We calculate the formation energy, volume per atom and density of 11 crystals that contain bromine with PET-MAD-S 1.6+D3(BJ), running UPET 0.3.1, and collect the results in this table. Unlike the other columns, the mean atomic mass follows from the formula rather than from the calculations.

```
crystal	mean atomic mass (u)	formation energy (eV/atom)	volume per atom (Å³)	density (g/cm³)
K5Br2Cl3 (R-3m)	46.16	-2.26	32.106	2.39
ZrBr4 (P2/c)	82.17	-1.82	32.065	4.26
ScAuBr4 (C2/m)	93.59	-1.39	28.109	5.53
LiBiBr4 (R-3m)	89.26	-0.98	27.749	5.34
ZnGeBr6 (R3)	77.18	-0.91	27.442	4.67
La2BrCl5 (Pm)	66.87	-2.82	27.019	4.11
HfTiBrCl7 (P1)	55.44	-1.97	26.735	3.44
LiSbBr4 (R-3m)	74.72	-0.87	26.438	4.69
LiAsBr4 (R-3m)	66.91	-0.74	23.927	4.64
CuBr (zinc blende)	71.72	-0.43	22.086	5.39
SnAs2H22C16Br6F2 (P-1)	20.41	-0.28	13.698	2.47
```

- La2BrCl5 shows the lowest formation energy (−2.82 eV/atom), while SnAs2H22C16Br6F2 shows the highest (−0.28 eV/atom).
- The volume per atom and the formation energy tend to move in opposite directions: a larger volume per atom usually comes with a lower formation energy.
- ZrBr4 breaks the pattern relative to La2BrCl5. Its volume per atom is larger (32.065 Å³ against 27.019 Å³), while its formation energy is higher (−1.82 eV/atom against −2.82 eV/atom).
- The series LiAsBr4 −0.74 eV/atom, LiSbBr4 −0.87 eV/atom, LiBiBr4 −0.98 eV/atom replaces one element by the next one down its group, and the formation energy drops at every step.
- For the 3 crystals that contain chlorine, the formation energy averages −2.35 eV/atom, compared with −0.93 eV/atom for the rest.
- The volume per atom hardly separates ZnGeBr6 (27.442 Å³) from La2BrCl5 (27.019 Å³), yet their formation energies differ clearly, at −0.91 eV/atom and −2.82 eV/atom.